### Results for films with (0001) faces: work function and surface energy

Each row of the table is one of 8 films with (0001) faces. The columns give the work function and surface energy. All entries were obtained with PBE in Quantum ESPRESSO.

```
crystal       crystal structure    film  work function (eV)  surface energy (J/m²)
Te(0001)                 P3_121  21.8 Å                4.72                    0.4
Mn3Sn(0001)            P6_3/mmc   8.6 Å                4.43                    1.5
TaSi2(0001)              P6_222  13.2 Å                4.21                    2.4
Zr(0001)                    hcp  15.5 Å                4.18                    1.6
NbMo2(0001)           CdI2 type  11.2 Å                3.91                    3.1
Li5Sn2(0001)               R-3m  19.8 Å                3.54                    0.7
Ti2O3(0001)                R-3c   7.0 Å                3.18                    1.5
La(0001)                    hcp  18.2 Å                3.16                    0.7
```

The surface energy ranges from 0.4 J/m² for Te(0001) to 3.1 J/m² for NbMo2(0001). Sorting the crystals by surface energy does not put them in any clear order of work function.